The table lists the mean nearest-neighbour distance and surface energy of 14 films with (001) faces that contain selenium, calculated with MACE-MPA-0 in MACE.

| crystal | crystal structure | film | mean nearest-neighbour distance (Å) | surface energy (J/m²) |
|---|---|---|---|---|
| GaMo4Se8(001) | F-43m | 15.2 Å | 2.469 | 0.38 |
| Ga2In3Te3Se2(001) | C2/m | 13.5 Å | 2.765 | 0.24 |
| Ta4GaSe8(001) | F-43m | 15.5 Å | 2.518 | 0.28 |
| KNaSe(001) | Pnma | 8.8 Å | 2.968 | 0.31 |
| Pd4Se(001) | P-42_1c | 11.3 Å | 2.485 | 1.04 |
| NaBiSe2(001) | Fd-3m | 15.1 Å | 2.910 | 0.22 |
| ZrSiSe(001) | P4/nmm | 16.7 Å | 2.720 | 0.23 |
| Cr3Se4(001) | C2/m | 5.7 Å | 2.346 | 0.64 |
| NiSbSe(001) | P2_13 | 9.0 Å | 2.451 | 0.50 |
| HfSe2(001) | P2_1/c | 6.5 Å | 2.545 | 0.18 |
| LuAgSe2(001) | P2_12_12_1 | 13.4 Å | 2.656 | 0.44 |
| PdSe2(001) | Pa-3 | 6.3 Å | 2.453 | 0.17 |
| PbSe(001) | rock salt | 12.4 Å | 2.896 | 0.15 |
| ThBiSe(001) | P4/nmm | 8.7 Å | 3.171 | 0.66 |

In this table, mean nearest-neighbour distance and surface energy show no clear relation. For Pd4Se(001), mean nearest-neighbour distance 2.485 Å and surface energy 1.04 J/m², for PdSe2(001), 2.453 Å and 0.17 J/m²: close in mean nearest-neighbour distance, clearly apart in surface energy. ThBiSe(001) has the largest mean nearest-neighbour distance, 3.171 Å, and Cr3Se4(001) the smallest, 2.346 Å.